**Shear modulus and bulk modulus of crystals of two elements, a worked exercise**

The shear modulus and bulk modulus of 12 crystals of two elements appear in the table that follows. They come from calculations with rev-vdW-DF2, carried out in VASP.

```
crystal	structure	shear modulus (GPa)	bulk modulus (GPa)
HgI	I4/mmm	7	20
HgBr	I4/mmm	7	22
PbSe	P6_3mc	12	23
MgCl2	CdI2 type	13	23
FeCl2	R-3m	14	28
CdO	wurtzite	16	97
SiSe2	I-42d	16	26
Sb2Se3	R-3m	24	39
SiSe2	CdI2 type	27	40
TaS2	CdI2 type	37	49
InN	NiAs type	37	155
InN	wurtzite	51	127
```

No crystal in the table exceeds the bulk modulus of InN (NiAs type), which is 155 GPa, and none falls below that of HgI, which is 20 GPa. Crystals with a higher shear modulus tend, on the whole, to have a higher bulk modulus as well. Compare SiSe2 (CdI2 type) with CdO. The shear modulus of SiSe2 (CdI2 type) is higher (27 GPa against 16 GPa), while its bulk modulus is lower (40 GPa against 97 GPa).